Point defects in crystals that contain chromium, calculated maximum atomic spin moment and density of states near the Fermi level

Calculations with AM05 in SIESTA 5.4.2 gave maximum atomic spin moment and density of states near the Fermi level for 6 point defects in crystals that contain chromium, as tabulated below. Before the calculations, each structure was relaxed with PBEsol.

```json
[
  {"crystal": "Cr3Se4", "crystal structure": "P-1", "defect": "Se-on-Cr antisite (site 2 of 2), cell of 28 atoms", "max. spin moment of an atom (μB)": 2.958, "DOS within 0.4 eV of the Fermi level (states/eV per atom)": 0.5},
  {"crystal": "CrAl2FeCo4", "crystal structure": "R-3m", "defect": "25% Cd", "max. spin moment of an atom (μB)": 2.656, "DOS within 0.4 eV of the Fermi level (states/eV per atom)": 0.8},
  {"crystal": "Mg6ZnCrO8", "crystal structure": "P4/mmm", "defect": "O vacancy (next to 2 Cr and 4 Mg), cell of 31 atoms", "max. spin moment of an atom (μB)": 3.474, "DOS within 0.4 eV of the Fermi level (states/eV per atom)": 0.1},
  {"crystal": "Cr3Pt", "crystal structure": "Pm-3n", "defect": "Cr-on-Pt antisite, cell of 32 atoms", "max. spin moment of an atom (μB)": 0.001, "DOS within 0.4 eV of the Fermi level (states/eV per atom)": 1.3},
  {"crystal": "CrSb2", "crystal structure": "I4/mcm", "defect": "Sb vacancy, cell of 23 atoms", "max. spin moment of an atom (μB)": 2.413, "DOS within 0.4 eV of the Fermi level (states/eV per atom)": 0.7},
  {"crystal": "TaCr3Ag2S8", "crystal structure": "R-3m", "defect": "Ag vacancy, cell of 27 atoms", "max. spin moment of an atom (μB)": 2.745, "DOS within 0.4 eV of the Fermi level (states/eV per atom)": 0.3}
]
```

Of all entries, the O vacancy in Mg6ZnCrO8 shows the largest maximum atomic spin moment and the Cr-on-Pt antisite in Cr3Pt the smallest: 3.474 μB against 0.001 μB. Density of states near the Fermi level generally runs against maximum atomic spin moment: crystals whose maximum atomic spin moment is larger mostly have a lower density of states near the Fermi level. An exception: the Se-on-Cr antisite in Cr3Se4 has a maximum atomic spin moment of 2.958 μB against 2.745 μB for the Ag vacancy in TaCr3Ag2S8, so the larger value, but a density of states near the Fermi level of 0.5 states/eV per atom against 0.3 states/eV per atom, which is higher.